### Shear modulus, transverse speed of sound and volume per atom of crystals of space group C2/m

This entry records shear modulus, transverse speed of sound and volume per atom for 17 crystals of space group C2/m. None of the values are measured: each comes from a MACE-MPA-0 calculation in MACE.

| crystal | shear modulus (GPa) | transverse speed of sound (km/s) | volume per atom (Å³) |
|---|---|---|---|
| TiNbSi4 | 91.55 | 4.4 | 14.6 |
| Sc2AlIn2N5 | 107.91 | 4.2 | 11.6 |
| ZrTiCo4Si4 | 96.47 | 4.0 | 13.3 |
| MoP2 | 88.65 | 3.9 | 14.8 |
| LaY5Nb2O14 | 69.59 | 3.6 | 13.8 |
| MgNb2O6 | 43.18 | 3.2 | 13.0 |
| ScTaO4 | 56.58 | 3.1 | 14.0 |
| LaYRu4P4 | 71.32 | 3.1 | 16.5 |
| Ta4Ru2N3 | 90.25 | 2.5 | 12.7 |
| Y2ScAg3O6 | 31.25 | 2.4 | 16.2 |
| SrCa2Te3 | 22.53 | 2.3 | 34.5 |
| ZnNi2Pt3 | 73.63 | 2.2 | 13.7 |
| Zr2HfMoS8 | 19.63 | 2.1 | 22.3 |
| Ge3SnTe2Se2 | 25.90 | 2.1 | 26.0 |
| Ba2SrCa15 | 7.03 | 1.9 | 45.1 |
| Cs8TeSeS2 | 6.97 | 1.4 | 50.6 |
| Cu3Au5Sn8 | 18.89 | 1.4 | 22.1 |

Of the crystals listed, 3 contain niobium. Their mean transverse speed of sound is 3.7 km/s, whilst the others come to 2.6 km/s. On the whole, crystals with a higher transverse speed of sound also have a higher shear modulus. The tendency is not without exceptions. It does not hold for LaY5Nb2O14 against Ta4Ru2N3: transverse speed of sound 3.6 km/s against 2.5 km/s, but shear modulus 69.59 GPa against 90.25 GPa, so the shear modulus of LaY5Nb2O14 is lower.